**Mean nearest-neighbour distance, longitudinal speed of sound and transverse speed of sound for crystals that contain niobium**

Calculations with MACE-MPA-0 in MACE 0.3.16 gave the mean nearest-neighbour distance, longitudinal speed of sound and transverse speed of sound shown here. The set covers 17 crystals that contain niobium.

| crystal | mean nearest-neighbour distance (Å) | longitudinal speed of sound (km/s) | transverse speed of sound (km/s) |
|---|---|---|---|
| TaNbSb2O10 (P1) | 1.939 | 5.763 | 3.36 |
| Ta2NbN5 (Cmc2_1) | 2.007 | 6.130 | 3.04 |
| ScNbO4 (Cmmm) | 2.027 | 7.876 | 4.23 |
| Ti3Nb2N5 (I4/mmm) | 2.113 | 8.223 | 4.40 |
| K2NbRuO6 (Fm-3m) | 2.150 | 7.464 | 4.14 |
| TiNbCN (I-4m2) | 2.156 | 8.955 | 5.17 |
| TaNb4VC2N4 (Cm) | 2.212 | 7.566 | 3.74 |
| Hf2NbC2N (P3m1) | 2.263 | 6.717 | 3.92 |
| Nb3CS2 (P-3m1) | 2.402 | 6.147 | 3.16 |
| Ta3Nb3Al4 (Amm2) | 2.594 | 6.077 | 3.28 |
| NbAs2 (C2/m) | 2.612 | 5.705 | 3.19 |
| Ti2NbAl9 (C2/m) | 2.665 | 8.280 | 4.98 |
| TiNb2Re (P2/m) | 2.696 | 5.344 | 2.46 |
| TaNbMo2 (Cmm2) | 2.724 | 5.677 | 2.66 |
| ZrNb2Re (P2/m) | 2.759 | 5.241 | 2.45 |
| NbZn3 (Cu3Au type) | 2.789 | 6.047 | 3.36 |
| NbPt3 (Cu3Au type) | 2.827 | 4.344 | 2.07 |

The transverse speed of sound spans from 2.07 km/s for NbPt3 to 5.17 km/s for TiNbCN. A higher longitudinal speed of sound usually goes with a higher transverse speed of sound in this table. The trend fails for Nb3CS2 against TaNbSb2O10. Longitudinal speed of sound: 6.147 km/s and 5.763 km/s. Transverse speed of sound: 3.16 km/s and 3.36 km/s. The transverse speed of sound of Nb3CS2 is lower despite the higher longitudinal speed of sound. The 4 crystals that contain titanium have a mean transverse speed of sound of 4.25 km/s. The rest average 3.28 km/s.